**Data brief: density of states near the Fermi level and work function of films that contain silicon**

This brief covers 9 films that contain silicon. For each, it gives density of states near the Fermi level and work function. The values come from RPBE calculations run in GPAW 26.7.0. The structures were relaxed beforehand with PBEsol.

| crystal | crystal structure | film | DOS within 0.2 eV of the Fermi level (states/eV per atom) | work function (eV) |
|---|---|---|---|---|
| Co3Pt2Si4(110) | – | 11 Å, Pt at the surface | 0.6 | 5.0 |
| SnGeSiC(11-20) | P3m1 | 5.6 Å | 0.3 | 4.8 |
| TiSi2(010) | Fddd | 10.2 Å | 0.5 | 4.5 |
| W2MoSi5Ge(100) | – | 12 Å, Ge at the surface | 0.4 | 4.5 |
| Co3Cu2Si4(110) | – | 11 Å, Cu at the surface | 0.6 | 4.4 |
| TiSi(001) | Pnma | 5.0 Å | 1.2 | 4.2 |
| LaYNi4Si4(100) | – | 8 Å, Y at the surface | 0.7 | 4.2 |
| Zr3AlSi2(110) | – | 10 Å, Al at the surface | 0.6 | 3.9 |
| TiVSi2(100) | Immm | 6.8 Å | 0.8 | 3.9 |

For density of states near the Fermi level, TiSi(001) leads with 1.2 states/eV per atom. SnGeSiC(11-20) comes last with 0.3 states/eV per atom. The trend is negative. A higher density of states near the Fermi level usually comes with a smaller work function. Co3Pt2Si4(110) and W2MoSi5Ge(100) form an exception. Co3Pt2Si4(110) has a higher density of states near the Fermi level (0.6 states/eV per atom against 0.4 states/eV per atom). Its work function is larger all the same (5.0 eV against 4.5 eV). Of the crystals listed, 3 contain titanium. On average, their density of states near the Fermi level is 0.8 states/eV per atom. For the others it is 0.5 states/eV per atom.